Set: 11 crystals of three elements. Quantities: density, volume per atom and density of states near the Fermi level. Source: LDA calculations in SIESTA. Mean atomic mass comes from the formula, not from the calculations. The volumes here come from LDA. They are usually slightly smaller than measured, so the densities are slightly high.

| crystal | density (g/cm³) | volume per atom (Å³) | DOS within 0.2 eV of the Fermi level (states/eV per atom) | mean atomic mass (u) |
|---|---|---|---|---|
| CuSO4 (F-43m) | 2.3 | 19.46 | 1.0 | 27 |
| LiInGe (half-Heusler) | 5.3 | 20.24 | 0.0 | 65 |
| Ni2RuSi6 (P-3m1) | 5.3 | 13.43 | 0.3 | 43 |
| TiVAs (P4/nmm) | 6.3 | 15.21 | 0.7 | 58 |
| Al2CuAg (P2/m) | 6.5 | 14.36 | 0.3 | 56 |
| TiGaNi2 (Heusler) | 8.2 | 11.91 | 0.8 | 59 |
| HfTiN2 (R3m) | 8.2 | 12.80 | 0.4 | 64 |
| CoPdGe2 (P2_1) | 9.5 | 13.53 | 0.5 | 78 |
| Ni3Cu3Sn2 (P-6m2) | 9.9 | 12.66 | 0.5 | 76 |
| Fe4Co3Pt (Im-3m) | 10.8 | 11.43 | 1.2 | 74 |
| NiIrGe (P6_3/mmc) | 13.8 | 12.93 | 0.6 | 108 |

The volume per atom is largest for LiInGe and smallest for Fe4Co3Pt. The two values are 20.24 Å³ and 11.43 Å³. In most cases, where the density is higher, the volume per atom is smaller.

Not all pairs follow the trend. NiIrGe has a higher density than TiGaNi2 (13.8 g/cm³ vs. 8.2 g/cm³). Its volume per atom is larger, though: 12.93 Å³ vs. 11.91 Å³. The mean atomic mass is 108 u for NiIrGe and 59 u for TiGaNi2. The heavier atoms outweigh the larger volume per atom. That is why NiIrGe is the denser crystal. Al2CuAg and Ni2RuSi6 are another exception. Al2CuAg has the higher density, 6.5 g/cm³ against 5.3 g/cm³. Yet its volume per atom is larger, 14.36 Å³ against 13.43 Å³. Al2CuAg takes more room per atom than Ni2RuSi6. Its mean atomic mass is higher, 56 u against 43 u. Since density is mass over volume per atom, Al2CuAg ends up denser. Group 1: the 4 crystals that contain nickel, mean volume per atom 12.73 Å³. Group 2: all others, mean volume per atom 15.29 Å³.